Point defects in crystals that contain silicon: calculated maximum shift of a host atom, gap between filled and empty levels and outward shift of the neighbours

For 16 point defects in crystals that contain silicon, the maximum shift of a host atom, gap between filled and empty levels and outward shift of the neighbours given below were obtained from r2SCAN calculations performed in the unnamed code.

```
crystal     crystal structure                                             defect  max. shift of a host atom (Å)  gap between filled and empty levels (eV)  mean outward shift of neighbours (Å)
SiO2                     Ima2          O vacancy (site 3 of 3), cell of 47 atoms                          0.380                                     5.849                                -0.350
SiGe3O8                  P2/m          O vacancy (site 4 of 4), cell of 47 atoms                          0.161                                     2.809                                -0.025
MgSiO3                    R3c                Si-on-Mg antisite, cell of 40 atoms                          0.210                                     2.788                                 0.056
SiGe2Sn3N8                 Pm  Sn-on-Ge antisite (site 1 of 2), cell of 28 atoms                          0.174                                     1.543                                 0.144
ZrHfSi2O8                C2/m                       Si vacancy, cell of 35 atoms                          0.613                                     1.484                                 0.449
Si4GeSnC4                 I-4                Si-on-Sn antisite, cell of 40 atoms                          0.220                                     1.276                                -0.219
YSiTe3                      –         Si-on-Te antisite, sheet, cell of 40 atoms                          0.085                                     1.017                                -0.025
Si2Ge                      Cm  Ge-on-Si antisite (site 2 of 8), cell of 24 atoms                          0.033                                     0.683                                 0.029
Si6GeSn3C2                 P3   Si-on-C antisite (site 1 of 2), cell of 36 atoms                          0.336                                     0.530                                 0.330
SiGe                     P2_1         Si vacancy (site 7 of 8), cell of 31 atoms                          0.348                                     0.000                                -0.179
SiC                       R3m         Si vacancy (site 2 of 5), cell of 69 atoms                          0.173                                     0.000                                 0.172
Si3Ge4Sn                P-43m                       Sn vacancy, cell of 31 atoms                          0.259                                     0.000                                -0.259
Si2SnC3                    Cm         Si vacancy (site 1 of 4), cell of 23 atoms                          0.861                                     0.000                                 0.429
Si11Sn                     R3         Si vacancy (site 7 of 7), cell of 23 atoms                          0.129                                     0.000                                 0.042
Si7Sn3                    R3m         Sn vacancy (site 3 of 3), cell of 29 atoms                          0.741                                     0.000                                -0.610
NiRuSi2                  P2_1                       Ru vacancy, cell of 31 atoms                          0.168                                     0.000                                -0.064
```

Separating the 4 crystals that contain oxygen from the others gives mean gap between filled and empty levels values of 3.232 eV and 0.421 eV, respectively. In this set, gap between filled and empty levels and maximum shift of a host atom do not appear to be related in any clear way.